Films with (100) faces: calculated density of states near the Fermi level and work function

For each of 10 films with (100) faces, we calculated the density of states near the Fermi level and work function with vdW-DF, using SIESTA. All calculations start from structures previously relaxed with PBE.

<table>
<tr><th>crystal</th><th>crystal structure</th><th>film</th><th>DOS within 0.2 eV of the Fermi level (states/eV per atom)</th><th>work function (eV)</th></tr>
<tr><td>TaVP2(100)</td><td>Imm2</td><td>4.9 Å</td><td>1.12</td><td>4.48</td></tr>
<tr><td>TiPdSi2(100)</td><td>Pmn2_1</td><td>7.8 Å</td><td>0.55</td><td>4.44</td></tr>
<tr><td>TaWN2(100)</td><td>Imm2</td><td>5.8 Å</td><td>0.63</td><td>4.27</td></tr>
<tr><td>Al3Co5Cu5Sn2(100)</td><td>–</td><td>7 Å, Sn at the surface</td><td>0.87</td><td>4.18</td></tr>
<tr><td>VAl3(100)</td><td>I4/mmm</td><td>5.7 Å</td><td>0.70</td><td>4.16</td></tr>
<tr><td>Al5As2N3(100)</td><td>I-4m2</td><td>5.3 Å</td><td>0.10</td><td>4.09</td></tr>
<tr><td>Al3In2Co5Cu5(100)</td><td>–</td><td>7 Å, In at the surface</td><td>0.89</td><td>4.07</td></tr>
<tr><td>Ti2Al3Co5Cu5(100)</td><td>–</td><td>7 Å, Ti at the surface</td><td>0.79</td><td>3.62</td></tr>
<tr><td>TaW(100)</td><td>Cmmm</td><td>11.3 Å</td><td>1.12</td><td>3.46</td></tr>
<tr><td>ZrHfSi2(100)</td><td>P2_1/m</td><td>10.6 Å</td><td>0.51</td><td>3.44</td></tr>
</table>

The work function ranges from 3.44 eV for ZrHfSi2(100) to 4.48 eV for TaVP2(100). Across the table, the work function does not follow the density of states near the Fermi level in any obvious way.